Volume per atom, density and minimum direct gap computed for a set of crystals of space group I-4m2

Below are calculated volume per atom, density and minimum direct gap for 16 crystals of space group I-4m2. The method throughout is PBEsol, and the code is GPAW 26.7.0.

| crystal | volume per atom (Å³) | density (g/cm³) | minimum direct gap (eV) |
|---|---|---|---|
| KAlF4 | 15.41 | 2.55 | 6.45 |
| KScF4 | 16.19 | 2.74 | 5.98 |
| RbGaH4 | 16.10 | 2.74 | 3.66 |
| KLiZnS2 | 19.96 | 2.92 | 2.51 |
| Al2InP3 | 21.99 | 3.29 | 1.69 |
| Al2InSbP2 | 24.75 | 3.94 | 0.91 |
| MgCd2S3 | 23.89 | 4.00 | 1.64 |
| Al3BiAs2 | 25.65 | 4.74 | 0.58 |
| LaNbSi2O8 | 11.85 | 4.86 | 2.46 |
| MgCd2Te3 | 33.68 | 5.19 | 1.18 |
| Cd3TeS2 | 27.44 | 5.34 | 0.51 |
| NbSi2BiO8 | 11.58 | 5.81 | 0.96 |
| Be4HgTe5 | 24.28 | 5.98 | 1.44 |
| LaTaSiGeO8 | 12.35 | 6.15 | 3.19 |
| MgHg2Te3 | 34.11 | 6.56 | 0.20 |
| Cd2HgTe3 | 34.09 | 6.56 | 0.17 |

The mean density is 2.74 g/cm³ among the 3 crystals that contain potassium and 5.01 g/cm³ among the rest. Crystals with a higher density tend to have a smaller minimum direct gap, though this is a tendency and not a strict rule. Take LaTaSiGeO8 (density 6.15 g/cm³, minimum direct gap 3.19 eV) and Al2InSbP2 (density 3.94 g/cm³, minimum direct gap 0.91 eV). The first has the higher density, but its minimum direct gap is larger, which goes against the trend.

These results do not show whether all the crystals here can be made. Some of them exist only on paper.